For 6 crystals of space group P4/mbm that contain mercury I calculated the lattice parameters a with PBE, using VASP 6.6.1, and the following table sets out the results. The column with the mean atomic mass needs no calculation, since the formula already fixes it.

\begin{tabular}{lrr}
\hline
crystal & a (Å) & mean atomic mass (u) \\
\hline
Tm2Co2Hg & 7.037 & 131.3 \\
Ho2Co2Hg & 7.086 & 129.7 \\
HoCo9Hg2 & 8.199 & 91.4 \\
LuNi9Hg2 & 8.200 & 92.0 \\
GaNi5Hg2C2 & 9.450 & 78.8 \\
Y2Co2Hg & 7.126 & 99.3 \\
\hline
\end{tabular}

As a rough rule, the higher the mean atomic mass, the smaller the lattice parameter a, with some exceptions. Compare LuNi9Hg2 and HoCo9Hg2. The mean atomic mass is 92.0 u for LuNi9Hg2 and 91.4 u for HoCo9Hg2, the lattice parameter an 8.200 Å and 8.199 Å. Here the crystal with the higher mean atomic mass has the larger lattice parameter a, contrary to the trend.